Bulk modulus, density of states near the Fermi level, shear modulus and elastic constant C44 of crystals with the Heusler structure

The table below lists the bulk modulus, density of states near the Fermi level, shear modulus and elastic constant C44 of 11 crystals with the Heusler structure, all calculated with r2SCAN in GPAW.

```
crystal  bulk modulus (GPa)  DOS within 0.2 eV of the Fermi level (states/eV per atom)  shear modulus (GPa)  C44 (GPa)
AlRu2Mo              259.55                                                        0.9                 91.7     118.89
LiNi2Ge              151.11                                                        0.6                 44.4     110.51
LiGa2Co              122.50                                                        0.5                 59.5     103.35
Ca2LiTl               29.19                                                        0.4                 22.3      31.19
Sc2ZnPd              100.96                                                        0.6                 41.7      51.38
MnCo2Ge              215.00                                                        0.3                107.9     144.90
LiMgPd2               92.39                                                        0.2                 38.5      52.65
Li2CdPb               36.23                                                        0.3                 17.3      35.66
NbAlRu2              246.94                                                        0.0                133.3     127.85
LiAg2Sn               69.04                                                        0.2                 19.8      44.59
Li2CdSi               44.86                                                        0.3                 17.6      52.98
```

The density of states near the Fermi level spans from 0.0 states/eV per atom for NbAlRu2 to 0.9 states/eV per atom for AlRu2Mo. For these crystals, the bulk modulus and the density of states near the Fermi level seem to vary independently of each other.